### Calculated elastic constant C44, band gap, elastic constant C13 and elastic constant C33 of crystals of four elements

Here are 6 crystals of four elements with their elastic constant C44, band gap, elastic constant C13 and elastic constant C33, all calculated with PBEsol in VASP.

```
crystal	structure	C44 (GPa)	band gap (eV)	C13 (GPa)	C33 (GPa)
TiTaWC3	I4mm	172.81	0.0	123.51	701
MnFeNiPd	P4mm	107.97	0.0	158.53	254
CaMg2PN	P4/mmm	59.21	0.2	25.52	179
Al2Ga2Sb3As	P-4m2	39.39	0.4	41.23	87
Al3CuP2S2	P-4m2	49.92	1.2	70.27	120
Al2GaAs2P	I-4m2	54.88	1.3	56.57	113
```

The band gap and the elastic constant C33 mostly run against each other. A larger band gap usually comes with a lower elastic constant C33. Al3CuP2S2 and Al2Ga2Sb3As go against this: Al3CuP2S2 has the larger band gap (1.2 eV against 0.4 eV), yet its elastic constant C33 is higher, 120 GPa against 87 GPa. Averaged over the crystals that contain aluminium, 3 in all, the band gap is 1.0 eV. For the rest it is 0.1 eV.